The following table gives calculated values of lattice parameter a, band gap, density of states near the Fermi level and formation energy for 7 crystals of space group P312 that contain oxygen. The calculations were carried out in VASP 6.6.1 at the PBE level.

| crystal | a (Å) | band gap (eV) | DOS within 0.2 eV of the Fermi level (states/eV per atom) | formation energy (eV/atom) |
|---|---|---|---|---|
| LaTaVO6 | 5.2033 | 0.0 | 0.7 | -2.9273 |
| LuTiSeO6 | 5.0949 | 0.0 | 0.5 | -2.2121 |
| YTiSO6 | 4.9741 | 0.0 | 0.5 | -2.1839 |
| LuTiTeO6 | 5.2621 | 0.0 | 0.5 | -2.3812 |
| LuTiSO6 | 4.9493 | 0.0 | 0.5 | -2.1869 |
| LaTiSO6 | 5.0279 | 0.0 | 0.4 | -2.1993 |
| ScTiSO6 | 4.9100 | 0.0 | 0.4 | -2.0985 |

The formation energy and the lattice parameter a broadly move in opposite directions, so that crystals whose formation energy is higher usually have a smaller lattice parameter a. An exception to the trend appears when YTiSO6 is compared with LuTiSO6. The formation energy of YTiSO6, -2.1839 eV/atom, is higher than that of LuTiSO6, -2.1869 eV/atom, and still its lattice parameter a is larger, 4.9741 Å against 4.9493 Å. Splitting the table into the 4 crystals that contain sulfur and the rest, we obtain mean lattice parameter a values of 4.9653 Å and 5.1868 Å, respectively.